Using revPBE as implemented in SIESTA, we computed the elastic constant C44, Young's modulus, elastic constant C12 and volume per atom of 6 crystals with the zinc-blende structure. The table below summarizes these values.

```
crystal  C44 (GPa)  Young's modulus (GPa)  C12 (GPa)  volume per atom (Å³)
ZnO           63.9                  111.9        112                  12.5
ZnSe          26.4                   50.3         36                  25.0
GaAs          49.2                   96.3         39                  25.0
InAs          32.1                   62.8         36                  30.8
SiGe          70.4                  138.1         46                  22.9
SiC          241.2                  435.7        125                  10.7
```

Crystals with a larger volume per atom tend to have a lower elastic constant C12.